Below are the elastic constant C11, mean nearest-neighbour distance and heat capacity at 300 K of 8 crystals of two elements. The calculations used PET-OMAD-S as implemented in UPET.

```
crystal,structure,C11 (GPa),mean nearest-neighbour distance (Å),isobaric heat capacity at 300 K (J/(K·mol of atoms))
PbS,rock salt,136.2,2.9525,25.3
Cd3Pd2,P-3m1,135.6,2.7203,25.1
LuZn,CsCl type,105.1,2.9666,24.9
LaAl2,cubic Laves,122.2,3.0013,24.0
ZnSe,zinc blende,85.2,2.4404,23.8
Cr3Sn,Pm-3n,372.0,2.4345,22.9
PtS,P4_2/mmc,183.2,2.3056,22.0
MnSi,CsCl type,318.5,2.3967,21.6
```

Compared pair by pair, the crystal whose mean nearest-neighbour distance is larger usually has the higher heat capacity at 300 K too. LaAl2 and PbS run counter to this tendency. The mean nearest-neighbour distance of LaAl2 (3.0013 Å) exceeds that of PbS (2.9525 Å), whereas the heat capacity at 300 K of LaAl2 (24.0 J/(K·mol of atoms)) is lower than that of PbS (25.3 J/(K·mol of atoms)). Of all entries, PbS has the highest heat capacity at 300 K (25.3 J/(K·mol of atoms)) and MnSi the lowest heat capacity at 300 K (21.6 J/(K·mol of atoms)).